**The density, mean nearest-neighbour distance, minimum direct gap and effective electron mass of crystals of space group P3m1 that contain oxygen**

Calculations with LDA in CP2K 2026.2 gave the density, mean nearest-neighbour distance, minimum direct gap and effective electron mass of 9 crystals of space group P3m1 that contain oxygen. The table below shows the results.

```
crystal	density (g/cm³)	mean nearest-neighbour distance (Å)	minimum direct gap (eV)	electron mass (mₑ)
CaZn2O3	4.62	1.980	1.2	0.227
MgZn3O4	5.10	1.957	1.1	0.197
Ti2SiPbO8	2.73	1.724	2.2	0.728
MgZn2CdO4	5.47	1.976	0.5	0.154
ScInO3	6.06	2.100	2.3	0.364
LaScO3	5.81	2.166	3.8	0.944
LaYO3	6.38	2.291	4.3	0.832
Mg2ZnCdO4	4.76	1.984	0.8	0.214
Si3SnO8	2.42	1.619	3.6	0.772
```

The table shows a tendency. The larger the minimum direct gap, the larger the effective electron mass, in most cases. MgZn3O4 goes against this tendency when set beside Mg2ZnCdO4. Its minimum direct gap is larger (1.1 eV against 0.8 eV). Its effective electron mass is smaller (0.197 mₑ against 0.214 mₑ). Among these crystals, the minimum direct gap is largest for LaYO3 and smallest for MgZn2CdO4. The values are 4.3 eV and 0.5 eV. The mean minimum direct gap is 0.9 eV for the 4 crystals that contain zinc. It is 3.2 eV for the rest.